For 10 crystals that contain germanium, volume per atom and band gap were calculated with PBE, using ABINIT 10.8.3. The results are tabulated below.

| crystal | structure | volume per atom (Å³) | band gap (eV) |
|---|---|---|---|
| GeSn | zinc blende | 30.1 | 0.000 |
| Sc2GeTe2Se2 | I-4m2 | 26.5 | 0.422 |
| Si5GeSn2 | P3m1 | 24.5 | 0.000 |
| HfGeO3 | cubic perovskite | 13.8 | 1.453 |
| GeSnO4 | I-4m2 | 12.5 | 1.041 |
| MgGeN2 | P3m1 | 12.3 | 0.152 |
| GeSnO4 | P-42_1m | 11.1 | 0.696 |
| ZrGeO4 | P-4m2 | 11.0 | 0.976 |
| Li8Ge2SO7 | Pm | 10.9 | 2.860 |
| SiGe3O8 | Cmmm | 9.2 | 2.034 |

As a rule, the volume per atom is smaller in crystals whose band gap is larger. HfGeO3 and GeSnO4 (P-42_1m) go against this tendency. HfGeO3 has the larger band gap (1.453 eV against 0.696 eV), yet its volume per atom is larger: 13.8 Å³ against 11.1 Å³. For the 6 crystals that contain oxygen, the mean band gap comes to 1.510 eV. The other crystals give 0.143 eV.